**Mean nearest-neighbour distance, lattice parameter c and band gap computed for crystals of space group P-62m that contain selenium**

For 6 crystals of space group P-62m that contain selenium, mean nearest-neighbour distance, lattice parameter c and band gap were calculated with PBE using the unnamed code and are tabulated below. Unlike the other columns, the mean atomic mass is taken from the formula.

| crystal | mean nearest-neighbour distance (Å) | c (Å) | mean atomic mass (u) | band gap (eV) |
|---|---|---|---|---|
| Rb5AuSe3 | 3.089 | 5.143 | 95.69 | 0.628 |
| Lu3Sc5Se | 3.030 | 3.575 | 92.07 | 0.000 |
| Rb5AgSe3 | 3.101 | 5.129 | 85.79 | 0.856 |
| Rb5CuSe3 | 3.003 | 5.189 | 80.87 | 0.365 |
| Rb5NaSe3 | 3.185 | 5.062 | 76.36 | 1.085 |
| Ba2H3Se6N | 1.930 | 4.630 | 63.79 | 0.234 |

A larger mean nearest-neighbour distance tends to go with a larger band gap, with some exceptions. The trend does not hold for Lu3Sc5Se and Rb5CuSe3. Lu3Sc5Se has the larger mean nearest-neighbour distance, 3.030 Å against 3.003 Å, but its band gap is smaller, 0.000 eV against 0.365 eV. The series Rb5CuSe3 3.003 Å, Rb5AgSe3 3.101 Å, Rb5AuSe3 3.089 Å changes one element down a group without a steady change in the mean nearest-neighbour distance.